**Effective hole mass, minimum direct gap, mean nearest-neighbour distance and energy above the bulk for a set of sheets that contain tin**

This table holds 16 sheets that contain tin. Each row gives the effective hole mass, minimum direct gap, mean nearest-neighbour distance and energy above the bulk, calculated with r2SCAN+rVV10 in VASP.

```
crystal,form,hole mass (mₑ),minimum direct gap (eV),mean nearest-neighbour distance (Å),energy above the bulk (J/m²)
SnPbTe2,3 layers,0.12,0.494,2.952,0.5
Sn2SeS,single layer,0.15,1.806,2.611,0.5
SnSb2Te4,single layer,0.16,0.786,3.056,0.3
SnSe,2 layers,0.23,1.464,2.723,0.5
SnSb2Te2Se2,single layer,0.30,0.572,2.900,0.3
SnSe2,single layer,0.36,1.447,2.709,0.3
PtSnSe4,3 layers,0.37,0.990,2.553,0.3
SnSeS,single layer,0.38,1.737,2.625,0.3
Ge5Sn3Se4S4,single layer,0.47,1.313,2.497,0.5
Sn2SeS3,3 layers,0.47,1.267,2.592,0.3
SnPS3,single layer,0.47,2.187,2.199,0.2
HfSnO3,2 layers,0.74,3.665,2.087,0.2
MgSnP2S6,single layer,0.83,2.643,2.178,0.2
GeSnS3,single layer,1.80,2.228,2.289,0.3
NbSn2BiO6,single layer,2.40,3.114,2.065,0.3
SnS2,5 layers,2.69,2.064,2.571,0.3
```

The minimum direct gap ranges from 0.494 eV for SnPbTe2 to 3.665 eV for HfSnO3. The table shows a trend. The mean nearest-neighbour distance is usually smaller in crystals whose minimum direct gap is larger. Ge5Sn3Se4S4 has a minimum direct gap of 1.313 eV and a mean nearest-neighbour distance of 2.497 Å. Sn2SeS has a larger minimum direct gap, 1.806 eV. Its mean nearest-neighbour distance, 2.611 Å, is nonetheless larger. This pair goes against the trend. The mean minimum direct gap is 0.617 eV for the 3 crystals that contain tellurium and 1.994 eV for all others.